# Calculated in-plane Young's modulus and mean nearest-neighbour distance for sheets that contain bismuth

For 9 sheets that contain bismuth we calculated the in-plane Young's modulus and mean nearest-neighbour distance with PET-OMat-S in UPET, and the results are gathered in the table below.

| crystal | in-plane Young's modulus (N/m) | mean nearest-neighbour distance (Å) |
|---|---|---|
| BiBrO | 82 | 2.6380 |
| SnBiSbS4 | 67 | 2.7898 |
| BiSbSe3 | 49 | 2.8820 |
| BiAsTeSe2 | 49 | 2.8332 |
| BiSbTeSe2 | 46 | 2.9275 |
| BiSbTe3 | 45 | 3.0770 |
| Bi2Te3 | 42 | 3.1216 |
| BiSbTe2Se | 41 | 3.0036 |
| BiTeI | 24 | 3.1412 |

The mean nearest-neighbour distance and the in-plane Young's modulus broadly move in opposite directions here, with a larger mean nearest-neighbour distance typically paired with a lower in-plane Young's modulus. BiSbTe3 and BiSbTe2Se break the pattern: BiSbTe3 has the larger mean nearest-neighbour distance of the two (3.0770 Å versus 3.0036 Å), and still its in-plane Young's modulus (45 N/m) is higher than that of BiSbTe2Se (41 N/m). Of all the crystals in the table, BiTeI has the largest mean nearest-neighbour distance at 3.1412 Å, while BiBrO has the smallest at 2.6380 Å.